Computed mean nearest-neighbour distance and density of states near the Fermi level, crystals of four elements

Given: the mean nearest-neighbour distance and density of states near the Fermi level of 10 crystals of four elements, as calculated with PBE in SIESTA 5.4.2. The mean atomic mass is not a calculated result. It follows from the formula.

| crystal | structure | mean atomic mass (u) | mean nearest-neighbour distance (Å) | DOS within 0.2 eV of the Fermi level (states/eV per atom) |
|---|---|---|---|---|
| AlCdAuO4 | R3m | 57.19 | 2.0349 | 0.30 |
| Na2TaZnO4 | P-6m2 | 44.54 | 2.0420 | 0.13 |
| SrRu2PbO6 | I-42m | 59.30 | 2.1260 | 0.49 |
| Ba2MnCrO6 | P4/mmm | 47.76 | 2.1265 | 0.46 |
| K2HfMoO6 | P4/mmm | 44.86 | 2.1507 | 0.11 |
| Hf2Ti2CN3 | Pmm2 | 63.34 | 2.1898 | 0.37 |
| ZrHfTi2N4 | R3m | 52.68 | 2.1978 | 0.35 |
| Zr2HfCN2 | P3m1 | 66.83 | 2.2958 | 0.29 |
| Li4ZnRh2Pb | R3m | 63.27 | 2.5713 | 0.33 |
| La2AuSi3Ge3 | Amm2 | 86.33 | 2.6237 | 0.31 |

La2AuSi3Ge3 has the largest mean nearest-neighbour distance in the table, 2.6237 Å. AlCdAuO4 has the smallest mean nearest-neighbour distance, 2.0349 Å. Crystals with a higher mean atomic mass mostly have a larger mean nearest-neighbour distance. An exception: AlCdAuO4 has a higher mean atomic mass than K2HfMoO6 (57.19 u against 44.86 u), and still its mean nearest-neighbour distance of 2.0349 Å is smaller than that of K2HfMoO6, 2.1507 Å. The tendency fails for SrRu2PbO6 and ZrHfTi2N4 too. With 59.30 u against 52.68 u, the mean atomic mass of SrRu2PbO6 is higher, yet its mean nearest-neighbour distance, 2.1260 Å, is smaller than the 2.1978 Å found for ZrHfTi2N4.